Crystals that contain tantalum: longitudinal speed of sound, density of states near the Fermi level and elastic constant C33

The table below lists the longitudinal speed of sound, density of states near the Fermi level and elastic constant C33 of 17 crystals that contain tantalum, as calculated with PBEsol in VASP 6.6.1.

```
crystal,structure,longitudinal speed of sound (km/s),DOS within 0.2 eV of the Fermi level (states/eV per atom),C33 (GPa)
TaSF2,P4/mmm,5.8,0.443,387
Ta2W3C5,P-6m2,6.7,0.419,900
ZrTa3Al2C2,P3m1,5.9,0.341,315
Ta2MoN3,P-6,6.4,0.419,613
TaV2N3,R32,8.4,0.113,902
TiTaRe2,P4mm,5.0,0.494,373
Ta2NbC3,P-3m1,7.2,0.319,571
TaMo2CN2,P3m1,7.7,0.324,780
Zr2TaNbN4,P-6m2,7.5,0.370,594
TaAl2Rh,P4/mmm,5.5,0.522,238
Ta2VMoC2,P3m1,6.1,0.413,479
TaPt,P4/mmm,4.8,0.556,467
TaSi2C3,I-4m2,7.0,0.354,319
TaNbN,P3m1,6.1,0.373,448
TiTaW2,P4/mmm,4.6,1.193,320
TaAlRhRu,P4mm,5.5,0.578,308
TiTa3N2,P3m1,5.7,0.415,447
```

The longitudinal speed of sound is highest for TaV2N3, which reaches 8.4 km/s, and lowest for TiTaW2, which has 4.6 km/s. The longitudinal speed of sound and the density of states near the Fermi level tend to move in opposite directions: where the longitudinal speed of sound is higher, the density of states near the Fermi level is mostly lower. One exception is Ta2W3C5. Its longitudinal speed of sound of 6.7 km/s exceeds the 5.9 km/s of ZrTa3Al2C2, while its density of states near the Fermi level, at 0.419 states/eV per atom, is higher than that of ZrTa3Al2C2, at 0.341 states/eV per atom.